## Calculated band gaps of crystals of four elements

The table lists the band gaps of 11 crystals of four elements, which we calculate with HSE06 in VASP. Before these calculations, the crystal structures are relaxed with r2SCAN. We take the mean atomic mass from the formula, so it does not depend on the calculations.

```
crystal	structure	band gap (eV)	mean atomic mass (u)
Si3Ge3PbC	P3m1	0.000	65
Al3BiSbAs	P3m1	0.522	81
Zr3HfSe7S	C2	0.882	86
Hf2Sn2SeS7	Cm	1.020	75
Al3GaSb3As	Pm	1.210	74
AlGaIn4N6	P3m1	1.318	53
MgBe4CdTe6	P3	2.866	78
Li2SnTeO6	R3	3.624	36
La2ScTaO7	Cmmm	4.191	56
SiGeSnO6	P2	4.829	35
La2TaNbO8	C2	5.338	57
```

- Of all crystals listed, La2TaNbO8 shows the largest band gap, at 5.338 eV, while Si3Ge3PbC shows the smallest, at 0.000 eV.
- In most cases, the crystal with the higher mean atomic mass has the smaller band gap.
- MgBe4CdTe6 departs from this trend: its mean atomic mass is higher than that of Si3Ge3PbC (78 u against 65 u), yet its band gap is larger (2.866 eV against 0.000 eV).
- Separating the 4 crystals that contain oxygen from the rest gives mean values of band gap of 4.495 eV and 1.117 eV, respectively.

These calculations do not establish that every crystal listed can be synthesised. Some are known only as theoretical structures.